# Crystals that contain gallium: elastic constant C44, elastic constant C11 and formation energy

This report covers 8 crystals that contain gallium. Their elastic constant C44, elastic constant C11 and formation energy were obtained from SevenNet-l3i5 calculations carried out with SevenNet.

```
crystal            C44 (GPa)  C11 (GPa)  formation energy (eV/atom)
Ga3In4As7 (R3m)        21.67       85.1                       -0.26
Na3Ga2In3N6 (P-6)      31.74      100.8                        0.15
Ga3In2P5 (R3m)         31.01      107.5                       -0.31
Al4GaAs5 (R3m)         27.07      109.8                       -0.48
SrTiGaIr (F-43m)       44.31      145.5                       -0.09
Zr3GaMo3Sn (R3)        67.41      212.7                       -0.27
AlGaIn2N4 (P3m1)       57.04      238.3                       -0.36
AlGaFePd (P4mm)        73.89      262.1                       -0.52
```

The elastic constant C11 and the elastic constant C44 broadly move together here. Where the elastic constant C11 is higher, the elastic constant C44 is mostly higher too. The tendency does not hold for Al4GaAs5 and Na3Ga2In3N6. The elastic constant C11 of Al4GaAs5 is higher, 109.8 GPa compared with 100.8 GPa, but its elastic constant C44, 27.07 GPa, is lower than that of Na3Ga2In3N6, 31.74 GPa.